# Calculated maximum shift of a host atom and maximum gap near the Fermi level of bismuth vacancies

For 11 bismuth vacancies, the maximum shift of a host atom and maximum gap near the Fermi level listed here were calculated with PBEsol, using the unnamed code.

```
crystal      crystal structure                                                       defect  max. shift of a host atom (Å)  max. gap near the Fermi level (eV)
Bi2Sb2Te5Se                  –  Bi vacancy (next to 1 Se and 5 Te), sheet, cell of 19 atoms                          1.881                                0.52
KBi2SbO6                    R3                   Bi vacancy (site 1 of 2), cell of 39 atoms                          1.023                                1.58
GeBi2O5                 Cmc2_1                                 Bi vacancy, cell of 31 atoms                          0.787                                1.87
LaFeBi2O6                   R3                   Bi vacancy (3-fold site), cell of 29 atoms                          0.527                                0.37
LiBiO3                     R-3                                 Bi vacancy, cell of 39 atoms                          0.519                                0.58
Ba2TaBiO6                  R-3                                 Bi vacancy, cell of 39 atoms                          0.485                                2.42
GeBi2Te4                     –            Bi vacancy (site 1 of 2), sheet, cell of 27 atoms                          0.433                                0.56
NaTi2BiO6                   R3                                 Bi vacancy, cell of 39 atoms                          0.374                                1.63
SrAgBiSe3               P2_1/m                                 Bi vacancy, cell of 23 atoms                          0.300                                1.34
CuBiS2                    Pnma                                 Bi vacancy, cell of 31 atoms                          0.223                                0.21
RbBiTe2               P6_3/mmc                                 Bi vacancy, cell of 31 atoms                          0.057                                0.90
```

In this table the maximum shift of a host atom and the maximum gap near the Fermi level show no clear relation. At the top of the range in maximum gap near the Fermi level stands the Bi vacancy in Ba2TaBiO6 with 2.42 eV, while the Bi vacancy in CuBiS2, with 0.21 eV, sits at the bottom.